**Calculated basal-plane lattice thermal conductivity at 300 K and band gap of crystals of two elements**

Listed below are the basal-plane lattice thermal conductivity at 300 K and band gap of 10 crystals of two elements, as calculated with rVV10 using the unnamed plane-wave code.

| crystal | structure | basal-plane lattice thermal conductivity at 300 K (W/(m K)) | band gap (eV) |
|---|---|---|---|
| WS2 | R3m | 154 | 0.966 |
| WSe2 | P6_3mc | 40 | 0.964 |
| WSe2 | R3m | 44 | 0.948 |
| WS2 | P6_3/mmc | 155 | 0.942 |
| WSe2 | P6_3/mmc | 45 | 0.922 |
| WTe2 | R3m | 20 | 0.852 |
| WTe2 | P6_3/mmc | 21 | 0.799 |
| MoSe2 | R3m | 38 | 0.796 |
| MoTe2 | P6_3mc | 18 | 0.730 |
| InS | R3m | 13 | 0.355 |

Where the band gap is larger, the basal-plane lattice thermal conductivity at 300 K is mostly higher too. Counter to this tendency, the basal-plane lattice thermal conductivity at 300 K of WSe2 (P6_3mc) (40 W/(m K)) is lower than that of WS2 (P6_3/mmc) (155 W/(m K)), even though the band gap of WSe2 (P6_3mc) is larger (0.964 eV vs 0.942 eV).